Below are 9 point defects in crystals that contain germanium with their substitution energy, maximum gap near the Fermi level, distance to the site's neighbours and change in volume per atom, each calculated with rev-vdW-DF2 using VASP 6.6.1.

```
crystal      crystal structure                      defect  substitution energy (eV)  max. gap near the Fermi level (eV)  mean distance to neighbours (Å)  change in volume (%)
Sc2Ge2Te5                P-3m1  Hg-doped, cell of 36 atoms                     3.047                               0.291                           3.3383                   0.8
Ge2As2Te5                P-3m1  Br-doped, cell of 36 atoms                    -0.414                               0.297                           3.0560                  -0.1
GeBi2Te4                  R-3m  Ga-doped, cell of 28 atoms                    -0.072                               0.454                           3.0182                  -0.6
ScGe2SbTe5                P3m1  Zr-doped, cell of 36 atoms                     1.131                               0.341                           2.9455                  -0.1
GeBi2Sb2Te7               P3m1  Ti-doped, cell of 36 atoms                    -0.769                               0.311                           2.8707                  -0.8
GeSb2S4                    R3m  Mg-doped, cell of 28 atoms                    -2.526                               0.393                           2.6559                  -1.9
Sc2Ge2S5                 P-3m1  Ti-doped, cell of 36 atoms                     1.851                               0.641                           2.5368                  -1.1
Ge2SeS                  Pmn2_1  Ga-doped, cell of 32 atoms                     0.180                               0.740                           2.4800                  -0.6
GeSb2Te4                   R3m   B-doped, cell of 28 atoms                     2.296                               0.412                           2.2176                   0.0
```

No crystal here exceeds Ga-doped Ge2SeS in maximum gap near the Fermi level (0.740 eV), and none falls below Hg-doped Sc2Ge2Te5 (0.291 eV). As a rule, the distance to the site's neighbours is smaller where the maximum gap near the Fermi level is larger, with some exceptions. Ga-doped GeBi2Te4 runs against this trend. Its maximum gap near the Fermi level is larger than that of Ti-doped GeBi2Sb2Te7 (0.454 eV against 0.311 eV), yet its distance to the site's neighbours is larger (3.0182 Å against 2.8707 Å).